For 16 crystals that contain gallium, the band gap, bulk modulus and volume per atom were calculated with LDA using CP2K. The results are collected in the following table.

```
crystal             band gap (eV)  bulk modulus (GPa)  volume per atom (Å³)
GaInSb2 (P3m1)               0.00               49.89                  30.8
GaBi (zinc blende)           0.00               46.23                  30.6
GaTlTeSe (R3m)               0.00               31.06                  29.0
Ga3InTe2Se2 (P3m1)           0.00               29.72                  27.6
GaInSbP (Pmm2)               0.00               61.80                  26.2
AlGa2Sb2As (P3m1)            0.00               59.82                  26.1
GaIn2As3 (P3m1)              0.00               62.52                  25.8
GaTlAsP (Pmm2)               0.00               65.78                  24.3
GaIn2Se3 (C2/m)              0.70               33.24                  24.2
Ga4Sb2AsP (I-4)              0.52               67.34                  24.1
Al2GaP3 (I-4m2)              1.45               89.18                  19.9
GaSe (rock salt)             0.00               75.18                  19.6
GaBP2 (P-6m2)                0.35               58.01                  19.4
GaB3P2N2 (P-6m2)             0.57               88.83                  13.2
GaN (P-6m2)                  1.45              101.07                  13.0
ScGa2InO6 (P-3m1)            2.13              205.41                  11.1
```

In most cases, a crystal with a larger volume per atom has a lower bulk modulus. Comparing GaInSbP with GaIn2Se3 gives a counterexample. The volume per atom is larger for GaInSbP (26.2 Å³ against 24.2 Å³), while the bulk modulus is higher (61.80 GPa against 33.24 GPa). GaInSb2 shows the largest volume per atom, 30.8 Å³, whereas ScGa2InO6 shows the smallest, 11.1 Å³. It is known that LDA tends to give band gaps below the measured values.